What the table holds is the mean nearest-neighbour distance, density, formation energy and minimum direct gap of 12 crystals that contain nitrogen, and every value comes from a vdW-DF-cx calculation run in SIESTA.

| crystal | mean nearest-neighbour distance (Å) | density (g/cm³) | formation energy (eV/atom) | minimum direct gap (eV) |
|---|---|---|---|---|
| SnBN2Cl (I-4m2) | 1.8054 | 4.6 | −0.4197 | 0.945 |
| Zn2BrN (P3m1) | 2.0920 | 5.3 | −0.3832 | 0.211 |
| CaHfN2 (P4/nmm) | 2.1116 | 6.6 | −1.8201 | 1.674 |
| HfBN2Cl (I-4m2) | 1.7956 | 6.3 | −1.4573 | 3.098 |
| Zn4Si2GeSnN8 (P1) | 1.8674 | 5.6 | −0.7156 | 1.944 |
| RbTiCuN2 (P-4m2) | 2.1994 | 4.5 | −0.8494 | 1.322 |
| Rb2Zr2Au2PN3 (Fmm2) | 2.2355 | 5.4 | −0.6430 | 0.737 |
| ZrZn4Si2GeN8 (P1) | 1.8647 | 5.4 | −0.9529 | 2.928 |
| BN (Fmm2) | 1.4583 | 2.4 | −1.5036 | 4.381 |
| AlGaB2N4 (Amm2) | 1.7019 | 4.3 | −1.0978 | 3.214 |
| Ca3SbN (Pm-3m) | 2.6099 | 3.8 | −1.3763 | 0.395 |
| Si3N4 (I-43d) | 1.7579 | 3.4 | −1.2657 | 4.075 |

On the whole, minimum direct gap and mean nearest-neighbour distance pull in opposite directions, in the sense that crystals whose minimum direct gap is larger mostly have a smaller mean nearest-neighbour distance. One exception is CaHfN2 against SnBN2Cl: CaHfN2 has the larger minimum direct gap (1.674 eV against 0.945 eV), yet its mean nearest-neighbour distance is larger, 2.1116 Å against 1.8054 Å. If you put RbTiCuN2 next to Zn2BrN, you see the tendency fail again. The minimum direct gap of RbTiCuN2 is larger (1.322 eV against 0.211 eV), but its mean nearest-neighbour distance (2.1994 Å) is larger than that of Zn2BrN (2.0920 Å). Here the calculations say nothing about whether each crystal can be made. Some of them exist only on paper.